The minimum optical phonon frequency, density and maximum zone-centre phonon frequency without LO shift given here for 10 crystals that contain antimony come from PET-MAD-S 1.6 calculations in UPET 0.3.1.

\begin{tabular}{lrrrr}
\hline
crystal & structure & min. optical phonon at Γ (cm⁻¹) & density (g/cm³) & max. phonon at Γ, no LO shift (cm⁻¹) \\
\hline
Ga4In2Sb3N3 & Cm & -47.8 & 6.3 & 719.9 \\
Ga4CdSb4Se & R3m & 30.6 & 5.5 & 234.7 \\
Ga6Sb3AsP2 & P3m1 & 35.1 & 5.1 & 355.1 \\
Al3GaIn2Sb6 & Cm & 38.1 & 4.9 & 314.4 \\
In5SbAs2P2 & Imm2 & 39.7 & 5.3 & 304.9 \\
Al3Ga2InSb6 & P31m & 45.1 & 4.9 & 314.1 \\
Al5SbAs3P3 & Cm & 49.0 & 3.5 & 459.8 \\
Al2Ga3Sb2As3 & Imm2 & 55.1 & 4.8 & 359.5 \\
Al3Sb2As & Imm2 & 67.7 & 4.1 & 336.9 \\
B5SbAsP3 & R3m & 94.4 & 4.3 & 782.6 \\
\hline
\end{tabular}

The density is highest for Ga4In2Sb3N3 and lowest for Al5SbAs3P3, at 6.3 g/cm³ and 3.5 g/cm³. Minimum optical phonon frequency and density tend to run opposite ways: a higher minimum optical phonon frequency mostly means a lower density. B5SbAsP3 is an exception: its minimum optical phonon frequency is higher than that of Al5SbAs3P3 (94.4 cm⁻¹ against 49.0 cm⁻¹), yet its density is higher (4.3 g/cm³ against 3.5 g/cm³). Crystals that contain gallium (6 in the table) average 5.2 g/cm³ in density, the remaining ones 4.3 g/cm³. The table gives imaginary phonon frequencies as negative numbers. Any such value means the structure is not stable in this form.